## Films that contain strontium: calculated band gap, ionisation energy and mean nearest-neighbour distance

Listed below are 10 films that contain strontium together with their band gap, ionisation energy and mean nearest-neighbour distance. These values were obtained from calculations with PBEsol performed in Quantum ESPRESSO.

```
crystal             crystal structure                     film  band gap (eV)  ionisation energy (eV)  mean nearest-neighbour distance (Å)
SrMg4PbC2O2(11-20)                  –   8 Å, Pb at the surface          0.524                    3.92                               2.1144
SrTe(110)                   rock salt                    9.4 Å          1.613                    4.26                               3.2027
Sr2CN2Cl2(100)                   C2/m                    4.8 Å          3.585                    5.24                               2.0038
SrBrF(100)                     P4/nmm                    6.3 Å          3.866                    5.51                               2.6530
SrMgO2(001)                      Pnma                   16.3 Å          2.864                    5.53                               2.1119
BaSrZr2O6(100)                  I-42m                    8.7 Å          3.590                    5.82                               2.1301
Sr2Ca3Cl10(001)                     –  10 Å, Sr at the surface          4.737                    6.23                               2.7117
CsSrCl3(110)                     Cmcm                   12.4 Å          4.724                    6.70                               2.9138
SrCdF4(11-20)                    R-3m                    7.9 Å          4.007                    6.71                               2.3052
SrF2(111)                           –   10 Å, F at the surface          6.511                    7.75                               2.4702
```

On the whole, the ionisation energy increased with the band gap, so that crystals with a larger band gap mostly had a higher ionisation energy. A comparison of Sr2Ca3Cl10(001) and SrCdF4(11-20) gave a contrary result: Sr2Ca3Cl10(001) had a larger band gap (4.737 eV, against 4.007 eV for SrCdF4(11-20)), but its ionisation energy was lower (6.23 eV, against 6.71 eV).